### Crystals of space group Immm and their calculated minimum direct gaps

For 13 crystals of space group Immm, the minimum direct gaps were computed at the LAK level with VASP 6.6.1. The results are collected in the table. The calculations were performed on structures previously relaxed at the PBEsol level. The column of mean atomic masses is taken from the formulas and does not stem from the calculations.

\begin{tabular}{lrr}
\hline
crystal & mean atomic mass (u) & minimum direct gap (eV) \\
\hline
Pb3TeSe2 & 151.19 & 0.834 \\
K2PdO2 & 43.32 & 2.145 \\
Sc2InN3 & 41.13 & 2.302 \\
K2PdSe2 & 68.51 & 1.828 \\
Si3GeO8 & 23.74 & 5.016 \\
MgCd2S3 & 57.55 & 1.657 \\
Sc3Al2N5 & 25.89 & 1.690 \\
MgCd2Se3 & 81.01 & 0.784 \\
Sc2GaN3 & 33.61 & 2.372 \\
AlGa2N3 & 34.74 & 2.424 \\
Si3SnO8 & 27.58 & 4.715 \\
K2PdS2 & 49.75 & 2.076 \\
Sc2AlN3 & 26.49 & 2.281 \\
\hline
\end{tabular}

The minimum direct gap is mostly smaller where the mean atomic mass is higher. An exception is formed by Sc2InN3 and Sc3Al2N5: the mean atomic mass of Sc2InN3 (41.13 u) is higher than that of Sc3Al2N5 (25.89 u), yet its minimum direct gap (2.302 eV) is larger than that of Sc3Al2N5 (1.690 eV).